### Calculated Young's modulus, bulk modulus and density of crystals of space group F-43m

The table below lists the Young's modulus, bulk modulus and density of 14 crystals of space group F-43m, all calculated with PET-OMAD-S in UPET 0.3.1.

| crystal | Young's modulus (GPa) | bulk modulus (GPa) | density (g/cm³) |
|---|---|---|---|
| TaNbW2 | 183.63 | 226 | 16.13 |
| GaAgPtRu | 130.95 | 198 | 13.45 |
| AlAgPtRu | 147.92 | 199 | 12.29 |
| LiAgPtSn | 50.81 | 107 | 10.89 |
| Li2CdPt | 35.22 | 74 | 8.56 |
| MgAgPdSn | 69.73 | 98 | 8.51 |
| Li2AuGe | 80.53 | 70 | 8.13 |
| ZrSn5N8 | 242.54 | 179 | 7.13 |
| LiMgPdSn | 90.44 | 77 | 6.42 |
| Na2CdPb | 27.95 | 26 | 6.13 |
| Li2AgGe | 73.57 | 58 | 5.47 |
| Li2InCd | 53.86 | 41 | 5.44 |
| Li2CuGe | 99.97 | 65 | 4.91 |
| Be5Co | 275.49 | 145 | 3.64 |

If we compare two crystals, the one with the higher bulk modulus will in most cases also have the higher Young's modulus. One exception: LiAgPtSn has a higher bulk modulus than Li2CuGe (107 GPa against 65 GPa), while its Young's modulus is lower (50.81 GPa against 99.97 GPa). The Young's modulus is highest for Be5Co, at 275.49 GPa, and lowest for Na2CdPb, at 27.95 GPa.